# Calculated Drude plasma energy, density of states near the Fermi level and density of crystals that contain titanium

This table collects calculated Drude plasma energy, density of states near the Fermi level and density for 9 crystals that contain titanium. All values come from PBE calculations carried out in VASP 6.6.1.

| crystal | Drude plasma energy (eV) | DOS within 0.2 eV of the Fermi level (states/eV per atom) | density (g/cm³) |
|---|---|---|---|
| ZrTi2N3 (P-3m1) | 6.8 | 0.38 | 6.06 |
| TiNbAl2 (P4/mmm) | 4.9 | 0.68 | 4.89 |
| TiAl2Rh (R-3m) | 4.5 | 0.99 | 5.46 |
| TiPtRuSi2 (I-4m2) | 4.3 | 0.54 | 8.66 |
| TiS (P4/nmm) | 4.2 | 0.85 | 3.96 |
| TiWMoC2 (R3m) | 3.7 | 0.69 | 9.94 |
| TiFe (CsCl type) | 3.6 | 0.30 | 6.70 |
| TiCrC (R3m) | 3.4 | 0.85 | 5.43 |
| TiTe2 (CdI2 type) | 2.9 | 0.49 | 5.98 |

The Drude plasma energy and the density show no clear relation in this table. No crystal in the table exceeds the Drude plasma energy of ZrTi2N3, which is 6.8 eV, and none falls below that of TiTe2, which is 2.9 eV.